### Computed shear modulus and density across crystals of space group I4_1/amd

This table holds calculated shear modulus and density for 11 crystals of space group I4_1/amd. The method was PBEsol, and the program was GPAW.

| crystal | shear modulus (GPa) | density (g/cm³) |
|---|---|---|
| Si | 50.5 | 3.1 |
| Si2Ge | 58.2 | 3.4 |
| SrSi2 | 41.3 | 3.6 |
| SiO2 | 151.9 | 3.8 |
| TiO2 | 57.6 | 3.9 |
| ZrO2 | 37.8 | 4.8 |
| InPO4 | 61.0 | 5.2 |
| BSbO4 | 127.0 | 6.0 |
| SnO2 | 50.9 | 6.1 |
| LuNbO4 | 37.9 | 6.6 |
| HfGeO4 | 89.6 | 7.4 |

Plotted against the shear modulus, the density shows no clear pattern. The shear modulus hardly separates Si (50.5 GPa) from SnO2 (50.9 GPa). The density does, at 3.1 g/cm³ and 6.1 g/cm³.